Crystals that contain aluminium: electronic permittivity and minimum direct gap

For 12 crystals that contain aluminium, the electronic permittivity and minimum direct gap were calculated with PBE+D3(BJ) using Quantum ESPRESSO 7.5, and the results are given below. All structures used here had been relaxed beforehand with PBE. The mean atomic mass required no calculation. It was determined from the formula of each crystal.

```json
[
  {"crystal": "Al3BP4 (P-43m)", "mean atomic mass (u)": 27, "electronic relative permittivity": 9.28, "minimum direct gap (eV)": 1.33},
  {"crystal": "Al2AsP (P-4m2)", "mean atomic mass (u)": 40, "electronic relative permittivity": 8.83, "minimum direct gap (eV)": 1.49},
  {"crystal": "AlN (P6_3/mmc)", "mean atomic mass (u)": 20, "electronic relative permittivity": 4.62, "minimum direct gap (eV)": 3.28},
  {"crystal": "Al3BN4 (P-43m)", "mean atomic mass (u)": 18, "electronic relative permittivity": 4.86, "minimum direct gap (eV)": 3.36},
  {"crystal": "AlN (zinc blende)", "mean atomic mass (u)": 20, "electronic relative permittivity": 4.58, "minimum direct gap (eV)": 4.01},
  {"crystal": "AlB3N4 (R3m)", "mean atomic mass (u)": 14, "electronic relative permittivity": 4.82, "minimum direct gap (eV)": 4.02},
  {"crystal": "AlN (wurtzite)", "mean atomic mass (u)": 20, "electronic relative permittivity": 4.51, "minimum direct gap (eV)": 4.07},
  {"crystal": "NaAlO2 (R-3m)", "mean atomic mass (u)": 20, "electronic relative permittivity": 2.99, "minimum direct gap (eV)": 4.77},
  {"crystal": "AlN (NiAs type)", "mean atomic mass (u)": 20, "electronic relative permittivity": 5.25, "minimum direct gap (eV)": 4.85},
  {"crystal": "AlHO2 (Pmn2_1)", "mean atomic mass (u)": 15, "electronic relative permittivity": 3.21, "minimum direct gap (eV)": 5.70},
  {"crystal": "LiAlO2 (R-3m)", "mean atomic mass (u)": 16, "electronic relative permittivity": 3.10, "minimum direct gap (eV)": 6.31},
  {"crystal": "K2NaAlF6 (Fm-3m)", "mean atomic mass (u)": 24, "electronic relative permittivity": 1.97, "minimum direct gap (eV)": 6.89}
]
```

Of all entries, the minimum direct gap of K2NaAlF6 was largest (6.89 eV), and that of Al3BP4 was smallest (1.33 eV). Crystals with a higher electronic permittivity mostly had a smaller minimum direct gap. One exception was AlN (NiAs type): its electronic permittivity was higher than that of AlN (zinc blende) (5.25 against 4.58), yet its minimum direct gap was larger (4.85 eV against 4.01 eV). Another exception was found for AlHO2 and NaAlO2. The electronic permittivity of AlHO2, 3.21, was higher than that of NaAlO2, 2.99, but the minimum direct gap of AlHO2, 5.70 eV, was larger than that of NaAlO2, 4.77 eV. The mean minimum direct gap was 5.59 eV for the 3 crystals that contain oxygen, and 3.70 eV for the rest.